The table lists band gap, effective electron mass and effective hole mass for 11 crystals that contain tin, calculated with GLLB-SC in GPAW. Structural relaxation was done beforehand, with PBE+D3(BJ). The mean atomic mass needs no calculation, since the formula already fixes it.

```
crystal,structure,mean atomic mass (u),band gap (eV),electron mass (mₑ),hole mass (mₑ)
SnPbI4,P2/m,138.9,3.096,0.35,0.7
HfSnSe4,P-3m1,102.2,0.861,0.39,0.6
Sn4SeS7,P3m1,64.9,2.111,0.42,0.9
PtSnSe2S2,C2/m,89.3,0.520,0.44,0.4
HfSn3Se6S2,P3m1,89.4,1.238,0.51,1.4
HfSnSe2S2,P3m1,86.5,1.333,0.51,0.4
HfSn4S10,P-3m1,64.9,2.103,0.55,1.2
ZrHfSn2Se2S6,P3m1,71.5,1.164,0.61,0.4
PtSnSe2S2,P2/m,89.3,0.520,0.65,0.3
Ca2SnPbF8,P4mm,46.5,5.542,0.67,2.1
Ba2SnPbF8,P4mm,62.7,5.640,0.67,1.7
```

Crystals with a larger effective electron mass mostly have a lower mean atomic mass. Compare PtSnSe2S2 (P2/m) with Sn4SeS7. With 0.65 mₑ, PtSnSe2S2 (P2/m) has a larger effective electron mass than Sn4SeS7 (0.42 mₑ), and still its mean atomic mass of 89.3 u is higher than that of Sn4SeS7, which is 64.9 u.